Below are calculated mean nearest-neighbour distance, band gap and density of states near the Fermi level for 9 crystals that contain fluorine. The calculations used PBEsol and ran in Quantum ESPRESSO.

```
crystal	mean nearest-neighbour distance (Å)	band gap (eV)	DOS within 0.2 eV of the Fermi level (states/eV per atom)
BeHgF3 (cubic perovskite)	2.0303	0.000	0.33
Cd2NF (R-3m)	2.3751	0.000	0.16
La2CF (R-3m)	2.6342	0.000	0.36
Cs2CoCuF6 (Fm-3m)	2.2164	0.000	1.10
HfCuF6 (P-1)	1.9907	0.000	0.82
CuF (rock salt)	2.2369	0.000	1.07
TaNbS2F4 (P4/mmm)	2.0983	0.000	0.44
Cu2AsF (P-4m2)	2.1903	0.000	0.24
Au4NF (I-4m2)	2.1650	0.000	0.34
```

The density of states near the Fermi level and the mean nearest-neighbour distance show no clear link in this table. The mean nearest-neighbour distance ranges from 1.9907 Å for HfCuF6 up to 2.6342 Å for La2CF.